# Table of minimum direct gaps for crystals that contain boron

The 8 crystals that contain boron in the table are listed with their minimum direct gaps. These were obtained from calculations with LDA in ABINIT. The crystal structures had been relaxed with rev-vdW-DF2 beforehand. The mean atomic mass requires no calculation beyond the formula.

| crystal | minimum direct gap (eV) | mean atomic mass (u) |
|---|---|---|
| BN (Fmm2) | 4.4 | 12 |
| BN (P6_3/mmc) | 3.4 | 12 |
| BN (P-6m2) | 4.3 | 12 |
| BN (rock salt) | 5.8 | 12 |
| AlBN2 (R3m) | 3.9 | 16 |
| GaB3PN3 (Pmm2) | 1.6 | 22 |
| B2AsN (P-6m2) | 0.5 | 28 |
| B2SbN3 (P6_3/mcm) | 0.5 | 31 |

A larger minimum direct gap generally goes with a lower mean atomic mass. AlBN2 and BN (P6_3/mmc) run against this tendency. AlBN2 has the larger minimum direct gap, 3.9 eV against 3.4 eV, but its mean atomic mass, 16 u, is higher than the 12 u of BN (P6_3/mmc).